### Calculated lattice parameter a, longitudinal speed of sound, transverse speed of sound and Poisson's ratio of crystals of space group Pm-3m that contain selenium

Below are 6 crystals of space group Pm-3m that contain selenium with their lattice parameter a, longitudinal speed of sound, transverse speed of sound and Poisson's ratio, each calculated in SIESTA using WC.

| crystal | a (Å) | longitudinal speed of sound (km/s) | transverse speed of sound (km/s) | Poisson's ratio |
|---|---|---|---|---|
| Pb4SeS3 | 5.9976 | 3.7 | 2.06 | 0.27 |
| Li8SeS3 | 5.7904 | 6.2 | 3.87 | 0.18 |
| Mg3SnSe4 | 5.6625 | 4.9 | 2.83 | 0.25 |
| Li8Se3S | 5.9298 | 5.2 | 3.20 | 0.20 |
| MgSn3Se4 | 5.9097 | 4.2 | 2.32 | 0.27 |
| Pb4Se3S | 6.1000 | 3.5 | 1.96 | 0.27 |

Of all entries, Pb4Se3S has the largest lattice parameter a, 6.1000 Å, and Mg3SnSe4 the smallest, 5.6625 Å. Across the table, longitudinal speeds of sound and lattice parameters a mostly move in opposite directions. Exceptions exist, among them Li8SeS3 and Mg3SnSe4. The longitudinal speed of sound of Li8SeS3 is higher (6.2 km/s versus 4.9 km/s), while its lattice parameter a is larger (5.7904 Å versus 5.6625 Å).